Below are 11 crystals that contain oxygen. Their minimum optical phonon frequency, electronic permittivity and density were calculated with PBE. The program was the unnamed code.

\begin{tabular}{lrrr}
\hline
crystal & min. optical phonon at Γ (cm⁻¹) & electronic relative permittivity & density (g/cm³) \\
\hline
SrSb2O6 (P-31m) & 115.96 & 3.5 & 5.23 \\
Na2O (antifluorite) & 232.54 & 3.2 & 2.36 \\
TiO2 (P6\_222) & 23.99 & 3.6 & 2.20 \\
Ba3CaNb2O9 (P-3m1) & 25.41 & 4.7 & 5.75 \\
Ba2CaTeO6 (Fm-3m) & -57.20 & 4.0 & 5.85 \\
SrBiSbO6 (P312) & 104.54 & 4.1 & 5.99 \\
Mg2ZnO3 (P-3m1) & 127.77 & 3.8 & 4.57 \\
CuScO2 (P6\_3/mmc) & 52.63 & 5.9 & 4.48 \\
TiO2 (P4\_2/mnm) & -105.31 & 7.8 & 4.15 \\
ZrHfO4 (P-4m2) & 49.98 & 5.3 & 8.05 \\
Mg2SiO4 (spinel) & 191.94 & 3.1 & 3.45 \\
\hline
\end{tabular}

Crystals with a higher electronic permittivity mostly have a lower minimum optical phonon frequency. Compare CuScO2 with Ba2CaTeO6. CuScO2 has an electronic permittivity of 5.9, Ba2CaTeO6 one of 4.0. Still, CuScO2 has a higher minimum optical phonon frequency, with 52.63 cm⁻¹ against -57.20 cm⁻¹. Compare SrBiSbO6 with TiO2 (P6_222). The electronic permittivity is 4.1 for SrBiSbO6 and 3.6 for TiO2 (P6_222). SrBiSbO6 thus has the higher electronic permittivity. Its minimum optical phonon frequency is nevertheless higher, with 104.54 cm⁻¹ versus 23.99 cm⁻¹. This is another exception. The highest electronic permittivity in the table belongs to TiO2 (P4_2/mnm), at 7.8. The lowest belongs to Mg2SiO4, at 3.1. Check the phonon table for negative frequencies. Each one stands for an imaginary frequency. Their presence means that this form of the structure is not stable.